## Calculated volume per atom, formation energy and density of crystals that contain nitrogen

The table below lists the volume per atom, formation energy and density of 11 crystals that contain nitrogen, all calculated with revPBE in SIESTA.

| crystal | structure | volume per atom (Å³) | formation energy (eV/atom) | density (g/cm³) |
|---|---|---|---|---|
| Li2AlCuN2 | Pmn2_1 | 9.94 | -0.4320 | 3.69 |
| YAlN2 | P3m1 | 14.69 | -1.2769 | 4.07 |
| LaCuNCl | R3m | 24.50 | -1.0919 | 4.27 |
| GaAlN2 | P3m1 | 11.40 | -0.9284 | 4.54 |
| Al3InN4 | Pmmm | 9.82 | -0.7252 | 5.32 |
| Sn3N4 | P6_3/m | 17.81 | 0.4199 | 5.49 |
| InCd2N | Cmcm | 21.31 | 0.3619 | 6.89 |
| CrMoN2 | P-3m1 | 9.26 | -0.4814 | 7.89 |
| NbN | WC type | 11.09 | -1.2158 | 8.01 |
| Ta3N5 | Cmcm | 13.11 | -1.1793 | 9.70 |
| ZrHfRuN3 | P2_1/m | 11.69 | -1.0917 | 9.77 |

At one end of the range lies Sn3N4, with a formation energy of 0.4199 eV/atom. At the other lies YAlN2, with -1.2769 eV/atom. Comparing density with formation energy across the table reveals no clear pattern.

revPBE usually gives volumes slightly larger than measured, and so densities slightly too low.